The table holds lattice parameter a and formation energy for 10 crystals of space group R-3 that contain selenium. The values come from PBE calculations run in VASP.

```
crystal	a (Å)	formation energy (eV/atom)
Tl6SeO6	9.63	-0.636
GaInSe3	6.79	-0.423
AlGaSe3	6.53	-0.586
WTeSe6	6.97	0.011
LaMo6Se8	9.57	-0.761
TmNi6Te6Se2	9.71	-0.539
Ni5CuSe6	6.47	-0.218
ScNbSe3	6.31	-1.190
La2ZnNiSe6	7.41	-1.076
SmFe6Se8	9.10	-0.697
```

In this table, formation energy and lattice parameter a show no clear relation. Of all entries, TmNi6Te6Se2 has the largest lattice parameter a, at 9.71 Å, and ScNbSe3 the smallest, at 6.31 Å.